The following table gives calculated values of net spin moment per atom and work function for 10 films with (100) faces. All calculations used LDA and were run in SIESTA 5.4.2.

```
crystal,crystal structure,film,net moment per atom (μB),work function (eV)
NaLiFe2As2(100),–,"8 Å, Na at the surface",0.4,3.256
FeCoNi(100),C2/m,11.9 Å,1.3,5.103
LiFeAs(100),–,"8 Å, Li at the surface",0.5,4.061
FeNi(100),Pmmn,7.5 Å,1.6,4.139
VO2(100),rutile,11.3 Å,0.3,5.719
CoNi2Pd3(100),C2/m,12.8 Å,0.7,5.277
Fe2CoNi2Pt(100),–,"12 Å, Pt at the surface",1.2,5.339
Fe2CoNi2Rh(100),–,"12 Å, Rh at the surface",1.0,5.248
LiCdFe2As2(100),–,"8 Å, Cd at the surface",0.5,4.539
Mn3P2Te(100),–,"8 Å, Te at the surface",0.9,4.474
```

The largest net spin moment per atom in the table belongs to FeNi(100), with 1.6 μB. The smallest belongs to VO2(100), with 0.3 μB. Knowing the net spin moment per atom of a crystal in this table says little about its work function. Of the crystals in the table, 5 contain nickel. Their mean net spin moment per atom is 1.2 μB, against 0.5 μB for the others.